Computed longitudinal speed of sound and elastic constant C12 of crystals of two elements

We calculated the longitudinal speed of sound and elastic constant C12 of 12 crystals of two elements with MEAM, using LAMMPS 22 Jul 2025, and collected the results in the table below.

```
crystal,longitudinal speed of sound (km/s),C12 (GPa)
Cu3Pt2 (R-3m),4.285,159.1
CoPt (WC type),4.699,201.1
AlPd8 (I4/mmm),4.722,123.9
FePd (WC type),4.843,162.0
FePd (R-3m),4.863,161.7
FePd (P3m1),4.863,165.2
Pd8Mo (I4/mmm),4.895,139.1
AlPt (P2_13),5.006,149.5
CoCu3 (Cu3Au type),5.204,124.9
FeCo8 (I4/mmm),6.010,106.0
AlN (zinc blende),10.007,213.4
AlN (wurtzite),10.059,202.7
```

For the elastic constant C12, the range runs from 106.0 GPa for FeCo8 up to 213.4 GPa for AlN (zinc blende). The elastic constant C12 does not follow the longitudinal speed of sound in any obvious way here.